Properties of crystals of the CdI2 type: Fermi velocity and density of states near the Fermi level

The table below lists the Fermi velocity and density of states near the Fermi level of 8 crystals of the CdI2 type, calculated with PBEsol in Elk. The crystal structures were relaxed beforehand with PBE+D3(BJ). As a quantity determined by the formula, the mean atomic mass is not among the calculated results.

| crystal | mean Fermi velocity (×10⁵ m/s) | DOS within 0.2 eV of the Fermi level (states/eV per atom) | mean atomic mass (u) |
|---|---|---|---|
| NbS2 | 4.878 | 0.54 | 52 |
| RuS2 | 2.405 | 1.26 | 55 |
| TiSe2 | 4.254 | 0.32 | 69 |
| VSe2 | 3.216 | 0.77 | 70 |
| TaS2 | 5.651 | 0.46 | 82 |
| WS2 | 4.424 | 0.39 | 83 |
| ZrTe2 | 5.369 | 0.34 | 115 |
| PtSe2 | 4.686 | 0.24 | 118 |

As a rule, though with some exceptions, the density of states near the Fermi level is lower for crystals whose mean atomic mass is higher. The tendency does not hold for TaS2 and TiSe2: TaS2 has the higher mean atomic mass of the two, 82 u against 69 u, but its density of states near the Fermi level, 0.46 states/eV per atom, is higher than that of TiSe2, 0.32 states/eV per atom.

With almost equal mean atomic mass values of 69 u and 70 u, TiSe2 and VSe2 nevertheless show distinctly different density of states near the Fermi level values, 0.32 states/eV per atom and 0.77 states/eV per atom. Values of the density of states near the Fermi level extend from 1.26 states/eV per atom in the case of RuS2 to 0.24 states/eV per atom in the case of PtSe2.